# Change in volume per atom and distance to the site's neighbours of point defects in crystals that contain tin

Calculated with PET-OMat-S in UPET, the change in volume per atom and distance to the site's neighbours of 15 point defects in crystals that contain tin are summarized in the following table.

```
crystal        crystal structure                                          defect  change in volume (%)  mean distance to neighbours (Å)
Si4Ge7Sn3                    R3m                                         4.76% C                  -3.1                            2.173
SnSb2Te2S2                  R-3m                                          25% Ag                  -2.0                            2.812
Cu2ZnSnSe4                   I-4                       P-doped, cell of 32 atoms                  -1.6                            2.461
SnF2                    P4_12_12                      Ge-doped, cell of 24 atoms                  -1.2                            2.081
Sn3TeSe2                   P-3m1                      As-doped, cell of 24 atoms                  -1.1                            2.979
Ag2HgSnTe2Se2               Fmm2                      In-doped, cell of 32 atoms                  -0.4                            2.742
Rb2SnBr6                   Fm-3m                                        16.7% Te                  -0.2                            2.803
Si3Ge4Sn              I2_12_12_1                      Fe-doped, cell of 32 atoms                  -0.1                            2.401
CoCu2AuSn4                  P3m1                                        6.25% In                   0.1                            2.748
In3Au4Sn                    Pmm2                                          25% Ag                   0.3                            2.975
AgSnSe2                     R-3m                      Sb-doped, cell of 28 atoms                   0.4                            2.894
Ge2SnN4                   P2_1/m                      Sb-doped, cell of 42 atoms                   1.6                            1.997
SnSiO4                      Cmmm  25% F, +0.8% biaxial strain in the (001) plane                   2.0                            1.679
Si7Ge8Sn                      Cm                      Sb-doped, cell of 32 atoms                   2.2                            2.669
Si2Ge3Sn                  Pmn2_1                                        8.33% Sb                   2.5                            2.647
```

As-doped Sn3TeSe2 shows the largest distance to the site's neighbours in the set, 2.979 Å, and SnSiO4 with 25% F the smallest, 1.679 Å. Comparing the distance to the site's neighbours with the change in volume per atom across the table reveals no clear trend. For the 3 entries that contain tellurium, the mean distance to the site's neighbours is 2.844 Å, against 2.461 Å for the others.